Crystals of space group R-3 compared by mean nearest-neighbour distance and net spin moment per atom

This section collects mean nearest-neighbour distance and net spin moment per atom for 10 crystals of space group R-3. The values are results of r2SCAN+rVV10 calculations carried out with the unnamed code.

| crystal | mean nearest-neighbour distance (Å) | net moment per atom (μB) |
|---|---|---|
| CrI3 | 2.7283 | 0.750 |
| CrSiTe3 | 2.5235 | 0.600 |
| Ag2ReCl6 | 2.4049 | 0.333 |
| MnSnO3 | 2.0545 | 1.000 |
| CoSnO3 | 2.0341 | 0.600 |
| CaLa2MnO6 | 2.0307 | 0.300 |
| La2MnZnO6 | 2.0133 | 0.300 |
| NiAuF6 | 1.9391 | 0.125 |
| MgCoO3 | 1.8825 | 0.200 |
| FeCuC2O6 | 1.4489 | 0.500 |

- The mean nearest-neighbour distance ranges from 1.4489 Å for FeCuC2O6 to 2.7283 Å for CrI3.
- There is a general tendency for the net spin moment per atom to be larger in crystals whose mean nearest-neighbour distance is larger.
- An exception is found in CaLa2MnO6 and FeCuC2O6. The mean nearest-neighbour distance is 2.0307 Å for CaLa2MnO6 and 1.4489 Å for FeCuC2O6, so CaLa2MnO6 has the larger mean nearest-neighbour distance, while its net spin moment per atom, 0.300 μB, is smaller than that of FeCuC2O6, 0.500 μB.
- Although MnSnO3 and CoSnO3 are very close in mean nearest-neighbour distance, at 2.0545 Å and 2.0341 Å, their values of the net spin moment per atom, 1.000 μB and 0.600 μB, are clearly apart.